### Crystals of space group Fd-3m: density and volume per atom

The calculations cover 7 crystals of space group Fd-3m. They were run with PBE in GPAW 26.7.0. The table collects the resulting density and volume per atom. The mean atomic mass follows from the formula, not from the calculations.

| crystal | mean atomic mass (u) | density (g/cm³) | volume per atom (Å³) |
|---|---|---|---|
| Ga3Te4 | 102.8 | 5.763 | 29.621 |
| CsSb2Se6 | 94.5 | 4.516 | 34.735 |
| CsOs2O6 | 67.7 | 7.581 | 14.830 |
| Sn3N4 | 58.9 | 7.230 | 13.523 |
| Ge3N4 | 39.1 | 6.318 | 10.285 |
| Si3N4 | 20.0 | 3.909 | 8.513 |
| SiO2 | 20.0 | 1.890 | 17.598 |

The range of the volume per atom runs from 8.513 Å³ for Si3N4 to 34.735 Å³ for CsSb2Se6. Crystals with a larger volume per atom mostly have a higher mean atomic mass as well. This is a tendency, not a strict rule. One exception is SiO2 against Sn3N4. SiO2 has the larger volume per atom (17.598 Å³ against 13.523 Å³). Yet its mean atomic mass is lower: 20.0 u against 58.9 u. The mean volume per atom is 10.774 Å³ for the 3 crystals that contain nitrogen. It is 24.196 Å³ for the others.